The table below lists the mean nearest-neighbour distance and lattice parameter c of 7 crystals of space group C2/m that contain nitrogen, calculated with SCAN in VASP. The mean atomic mass is not a calculated result. It follows directly from the formula.

```json
[
  {"crystal": "ZrHf5N6", "mean atomic mass (u)": 88.98, "mean nearest-neighbour distance (Å)": 2.236, "c (Å)": 5.5224},
  {"crystal": "Hf4TiN5", "mean atomic mass (u)": 83.19, "mean nearest-neighbour distance (Å)": 2.194, "c (Å)": 7.7130},
  {"crystal": "ZrTi5N6", "mean atomic mass (u)": 34.55, "mean nearest-neighbour distance (Å)": 2.105, "c (Å)": 5.2696},
  {"crystal": "Sc5ZrN6", "mean atomic mass (u)": 33.34, "mean nearest-neighbour distance (Å)": 2.247, "c (Å)": 5.5231},
  {"crystal": "Al6GaInN8", "mean atomic mass (u)": 28.66, "mean nearest-neighbour distance (Å)": 2.005, "c (Å)": 8.3007},
  {"crystal": "YAl6GaN8", "mean atomic mass (u)": 27.04, "mean nearest-neighbour distance (Å)": 1.986, "c (Å)": 8.3116},
  {"crystal": "ScAl6GaN8", "mean atomic mass (u)": 24.29, "mean nearest-neighbour distance (Å)": 2.005, "c (Å)": 8.2193}
]
```

The largest lattice parameter c in the table belongs to YAl6GaN8 (8.3116 Å), the smallest to ZrTi5N6 (5.2696 Å). Where mean nearest-neighbour distance is larger, lattice parameter c is usually smaller.

Compare Sc5ZrN6 with ZrTi5N6. The mean nearest-neighbour distance of Sc5ZrN6 is larger (2.247 Å against 2.105 Å), yet its lattice parameter c (5.5231 Å) is larger than that of ZrTi5N6 (5.2696 Å). Of the crystals in the table, 3 contain zirconium. Their mean lattice parameter c is 5.4384 Å, compared with 8.1362 Å for the remainder.